## Crystals of space group Amm2 that contain oxygen and their band gap, density and volume per atom

The band gap, density and volume per atom given below for 6 crystals of space group Amm2 that contain oxygen were obtained from AM05 calculations performed with VASP.

| crystal | band gap (eV) | density (g/cm³) | volume per atom (Å³) |
|---|---|---|---|
| La4Se3S2O2 | 1.0 | 5.423 | 24.7 |
| Ta3VO10 | 1.8 | 5.431 | 16.5 |
| ScNbPb2O6 | 2.8 | 7.779 | 13.8 |
| BaSn2PbO6 | 1.3 | 8.066 | 14.0 |
| NbInPb2O6 | 2.8 | 8.233 | 14.5 |
| NbGaPb2O6 | 2.1 | 8.759 | 12.8 |

Crystals with a higher density generally have a smaller volume per atom, although the trend is not without exceptions. NbInPb2O6 and ScNbPb2O6 depart from this trend: NbInPb2O6 has the higher density (8.233 g/cm³ against 7.779 g/cm³), yet its volume per atom is larger (14.5 Å³ against 13.8 Å³). NbInPb2O6 occupies more volume per atom than ScNbPb2O6 but is nonetheless denser. The explanation lies in the mean atomic mass, 71.81 u against 64.83 u, as density is obtained by dividing this mass by the volume per atom. The values of volume per atom span the interval between 12.8 Å³, for NbGaPb2O6, and 24.7 Å³, for La4Se3S2O2.